The elastic constant C13 and elastic constant C33 of 9 crystals of three elements were computed at the PET-MAD-S 1.6 level with UPET 0.3.1. The table below gives the results.

```
crystal   structure  C13 (GPa)  C33 (GPa)
TiMo3N4       P-6m2      139.9      545.0
NbSi2C3        P3m1      119.3      425.3
TaSi4C5        P3m1       84.3      484.9
HfNb3N4       P-6m2       83.0      574.5
IrWO6        P4/mmm       45.5      568.0
GeSn5C2         R3m       44.8      108.8
Sr3Mo2O9       R-3c       30.5      150.0
KTlI2         P-3m1       10.6       21.9
CsRbBr2        R-3m        9.2       16.9
```

A higher elastic constant C33 tended to go with a higher elastic constant C13. An exception appeared between IrWO6 and NbSi2C3. The elastic constant C33 was 568.0 GPa for IrWO6 and 425.3 GPa for NbSi2C3, but the elastic constant C13 was 45.5 GPa and 119.3 GPa, so the elastic constant C13 of IrWO6 was lower. Of all entries, TiMo3N4 gave the highest elastic constant C13 (139.9 GPa) and CsRbBr2 the lowest (9.2 GPa).